**Change in volume per atom and distance to the site's neighbours for a set of point defects in crystals that contain aluminium**

We consider here 7 point defects in crystals that contain aluminium, whose change in volume per atom and distance to the site's neighbours were computed with PET-MAD-S 1.6 in UPET and are listed in the table that follows.

| crystal | crystal structure | defect | change in volume (%) | mean distance to neighbours (Å) |
|---|---|---|---|---|
| AlGaAsN | P3m1 | 25% C | -0.51 | 2.02 |
| Al2GaP3 | Imm2 | Sn-doped, −2% biaxial strain in the (100) plane, cell of 30 atoms | 0.95 | 2.48 |
| Al5GaAs6 | Pmm2 | 4.17% Se | 0.26 | 2.56 |
| AlRu | P4/mmm | In-doped, −2.4% biaxial strain in the (001) plane, cell of 32 atoms | 1.33 | 2.62 |
| Ti3Al | P6_3/mmc | W-doped, cell of 24 atoms | -0.50 | 2.85 |
| AlAgTe2 | Pm | 12.5% Cd | 0.69 | 2.89 |
| Ta3Al5 | Pmmm | 8.33% Zr, +1.2% biaxial strain in the (010) plane | 0.51 | 2.91 |

One looks in vain here for a systematic link between the change in volume per atom and the distance to the site's neighbours. Of the crystals in the table, In-doped AlRu has the largest change in volume per atom, at 1.33 %, and AlGaAsN with 25% C the smallest, at -0.51 %.